Calculations with PBE in Elk 10.4.9 were performed for 8 crystals of two elements, and the resulting Drude plasma energy and product of resistivity and mean free path are collected in the table below. Relaxation of the crystal structures had been carried out with PBEsol in advance. The mean atomic mass is determined by the formula alone and does not come from the calculations.

| crystal | structure | mean atomic mass (u) | Drude plasma energy (eV) | resistivity × mean free path (×10⁻¹⁶ Ω m²) |
|---|---|---|---|---|
| TaC | rock salt | 96 | 8.284 | 7.0 |
| TaW | CsCl type | 182 | 8.197 | 6.2 |
| TaMo | CsCl type | 138 | 8.143 | 6.7 |
| PdIr | P4/mmm | 149 | 7.702 | 4.9 |
| CrMo | Cmmm | 74 | 7.531 | 5.8 |
| AlNi | P4/mmm | 43 | 7.194 | 7.3 |
| ScS | rock salt | 39 | 6.772 | 8.5 |
| ScAs | rock salt | 60 | 3.084 | 38.2 |

For most entries, a higher Drude plasma energy is accompanied by a higher mean atomic mass. This does not hold for TaC and PdIr. The Drude plasma energy of TaC is higher (8.284 eV against 7.702 eV), but its mean atomic mass is lower (96 u against 149 u). Taken together, the 3 crystals that contain tantalum give a mean Drude plasma energy of 8.208 eV, the remaining ones a mean of 6.457 eV.